### Density, maximum zone-centre phonon frequency without LO shift and lattice parameter b across crystals of space group P2 that contain oxygen

Below are 11 crystals of space group P2 that contain oxygen. The density, maximum zone-centre phonon frequency without LO shift and lattice parameter b in the table come from PET-OMat-S calculations run in UPET.

| crystal | density (g/cm³) | max. phonon at Γ, no LO shift (cm⁻¹) | b (Å) |
|---|---|---|---|
| WSiGeO6 | 4.186 | 968.09 | 6.48 |
| ZnCdW2O8 | 7.493 | 836.16 | 5.94 |
| MgCuMo2O8 | 5.054 | 795.18 | 5.79 |
| MgZnW2O8 | 7.036 | 852.90 | 5.77 |
| MgZnMo2O8 | 5.022 | 813.68 | 5.77 |
| GaCuW2O8 | 7.737 | 817.27 | 5.74 |
| MgZnTe2O8 | 5.651 | 754.31 | 5.71 |
| MgZnCr2O8 | 4.281 | 822.22 | 5.66 |
| HfTi2MoO8 | 5.404 | 777.73 | 5.51 |
| HfV2MoO8 | 5.513 | 757.53 | 5.51 |
| HfTi2RuO8 | 5.598 | 772.83 | 5.51 |

There is a tendency for the maximum zone-centre phonon frequency without LO shift to be higher where the lattice parameter b is larger. The trend breaks for MgCuMo2O8 and MgZnCr2O8. Although MgCuMo2O8 has the larger lattice parameter b of the two (5.79 Å and 5.66 Å), its maximum zone-centre phonon frequency without LO shift is lower, at 795.18 cm⁻¹ against 822.22 cm⁻¹. The trend also fails for MgZnTe2O8 and HfTi2MoO8. For MgZnTe2O8 the lattice parameter b is 5.71 Å, against 5.51 Å for HfTi2MoO8, so its lattice parameter b is larger. Its maximum zone-centre phonon frequency without LO shift, however, is lower: 754.31 cm⁻¹ compared with 777.73 cm⁻¹. The 3 crystals that contain hafnium have a mean lattice parameter b of 5.51 Å, against 5.86 Å for the rest.